## Crystals that contain tellurium: densities of states near the Fermi level

We report the densities of states near the Fermi level of 17 crystals that contain tellurium. The values were obtained from LDA calculations in SIESTA 5.4.2. The geometries come from an earlier relaxation with r2SCAN+D3(BJ). The mean atomic mass in the table is not a result of the calculations. It follows directly from the chemical formula.

| crystal | mean atomic mass (u) | DOS within 0.2 eV of the Fermi level (states/eV per atom) |
|---|---|---|
| TaTeS (R3m) | 114 | 0.90 |
| NbWTe4 (Cm) | 131 | 0.53 |
| NbPt2Te3Se3 (P3m1) | 123 | 0.49 |
| HfTaTe2S2 (P2/m) | 113 | 0.47 |
| TaPt2Te3Se3 (P3m1) | 132 | 0.46 |
| Ti2PTe2 (R-3m) | 76 | 0.46 |
| VPt2Te3Se3 (P3m1) | 118 | 0.45 |
| Ti3TeSe5 (P3m1) | 74 | 0.33 |
| HfTiTe2Se2 (Pm) | 107 | 0.32 |
| In2Te3 (R-3m) | 122 | 0.30 |
| HfSnTe2Se2 (Pm) | 118 | 0.24 |
| InBiTe2S (R3m) | 122 | 0.24 |
| HfSnTe2S2 (P2/m) | 103 | 0.20 |
| ZrHfTeSe3 (P3m1) | 106 | 0.19 |
| ZrHfTe2Se2 (P2/m) | 114 | 0.15 |
| GaSbTeSe2 (Cm) | 95 | 0.14 |
| BiSbTe3 (C2/m) | 143 | 0.06 |

The density of states near the Fermi level is highest for TaTeS and lowest for BiSbTe3. In this table, the density of states near the Fermi level and the mean atomic mass show no clear relation. The mean density of states near the Fermi level is 0.61 states/eV per atom among the 3 crystals that contain tantalum and 0.29 states/eV per atom among the others. Moving one element down its group gives the series VPt2Te3Se3 0.45 states/eV per atom, NbPt2Te3Se3 0.49 states/eV per atom, TaPt2Te3Se3 0.46 states/eV per atom, and the density of states near the Fermi level shows no steady trend.